# Crystals that contain tantalum and their Poisson's ratio and bulk modulus

For 7 crystals that contain tantalum, Poisson's ratio and bulk modulus were calculated with UPET 0.3.1 at the PET-OMat-S level, and the results are collected below.

```
crystal    structure  Poisson's ratio  bulk modulus (GPa)
TaNbWC3         Imm2           0.2600              310.15
TaNbAsP         Imm2           0.2649              181.48
TaSiSn        P3_212           0.2760              138.81
ScTaO4        I4_1md           0.2967              192.80
Ta4Nb2CN2         C2           0.3189              258.06
TaNb4Ru5        P2/m           0.3445              229.00
Ta3Fe          Fm-3m           0.3578              196.88
```

The highest bulk modulus in the table belongs to TaNbWC3, at 310.15 GPa, and the lowest to TaSiSn, at 138.81 GPa. Across these crystals, bulk modulus does not follow Poisson's ratio in any obvious way.